Point defects in crystals that contain sulfur: density of states near the Fermi level and defect formation energy

Calculations with r2SCAN+D3(BJ), carried out in VASP, provide the density of states near the Fermi level and defect formation energy of the 16 point defects in crystals that contain sulfur listed in the table below.

```
crystal      crystal structure                                                defect  DOS within 0.4 eV of the Fermi level (states/eV per atom)  defect formation energy (eV)
NbW3S8                    Pmm2                     Li interstitial, cell of 25 atoms                                                       0.13                          -2.2
ZrHf2Nb2S10                 Cm     Hf-on-Nb antisite (site 1 of 2), cell of 30 atoms                                                       0.23                          -1.9
TiNbS4                   P-6m2                   Ti-on-Nb antisite, cell of 24 atoms                                                       0.40                          -0.2
NbSnS4                    P3m1                      S interstitial, cell of 25 atoms                                                       0.25                           1.0
Ti2SnS6                  P-31m                           S vacancy, cell of 26 atoms                                                       0.12                           1.3
TaSn2Se4S2                P3m1            Se vacancy (site 3 of 4), cell of 35 atoms                                                       0.26                           1.6
TiNb2PtS8                 P3m1      Pt-on-S antisite (site 2 of 8), cell of 36 atoms                                                       0.39                           2.3
Pt5TeSe8S                 P3m1            Pt vacancy (site 5 of 5), cell of 44 atoms                                                       0.27                           2.6
Hf3TaSe6S2                P2/m  Se vacancy (next to 1 Hf and 2 Ta), cell of 35 atoms                                                       0.24                           2.7
TaNbPdS6                    Cm             S vacancy (site 1 of 6), cell of 26 atoms                                                       0.25                           2.8
PtSnSe3S                  P3m1                          Pt vacancy, cell of 23 atoms                                                       0.16                           3.7
PtSeS                    P-3m1                          Pt vacancy, cell of 23 atoms                                                       0.23                           3.8
Hf2Te3S                   C2/m     Hf-on-Te antisite (site 2 of 3), cell of 36 atoms                                                       0.32                           4.3
TiWSe2S2                 P-6m2                          Ti vacancy, cell of 23 atoms                                                       0.14                           4.7
TaMoTeS3                  P3m1                          Ta vacancy, cell of 23 atoms                                                       0.36                           5.8
TaWSeS3                   P3m1      S-on-Ta antisite (next to 6 S), cell of 36 atoms                                                       0.26                           5.9
```

The highest density of states near the Fermi level in the table belongs to the Ti-on-Nb antisite in TiNbS4, at 0.40 states/eV per atom, while the lowest is that of the S vacancy in Ti2SnS6, at 0.12 states/eV per atom. There is no evident relation in this table between the defect formation energy of a crystal and its density of states near the Fermi level. A mean density of states near the Fermi level of 0.18 states/eV per atom is found for the 3 crystals that contain tungsten, compared with 0.27 states/eV per atom for the rest of the table. Only neutral defects are treated, with energies defined relative to the pure elements as the source and sink of atoms.